This table collects the bulk modulus and Poisson's ratio of 14 crystals that contain silver. Each value was calculated in VASP 6.6.1 with r2SCAN. Calculations of this kind do not show whether all of these crystals can be made, and some of them exist only on paper.

```
crystal        structure  bulk modulus (GPa)  Poisson's ratio
LaAgO2              R-3m               99.60           0.3925
TlAgS2             I-42d               54.01           0.3882
YAgO2               R-3m              115.93           0.3782
InAgSe2            I-42d               51.12           0.3777
Ag2Te             P2_1/c               58.22           0.3763
ScAgO2              R-3m              135.88           0.3672
MgCdAg2          Heusler               81.28           0.3614
GaAgO2              R-3m              161.41           0.3592
TlAgS               Pnma               33.94           0.3564
AgNbO3              C2/m               67.10           0.3471
Ag2HgSiTe3S           Cm               31.59           0.3276
Al2GaAg3S6          P31m               79.87           0.3273
In4CuAgAs2Te4       C222               48.83           0.3180
Al4Co2AgRu        I4/mmm              181.70           0.2642
```

The bulk modulus and the Poisson's ratio show no clear relation in this table. Of all entries, LaAgO2 shows the highest Poisson's ratio and Al4Co2AgRu the lowest, with values of 0.3925 and 0.2642.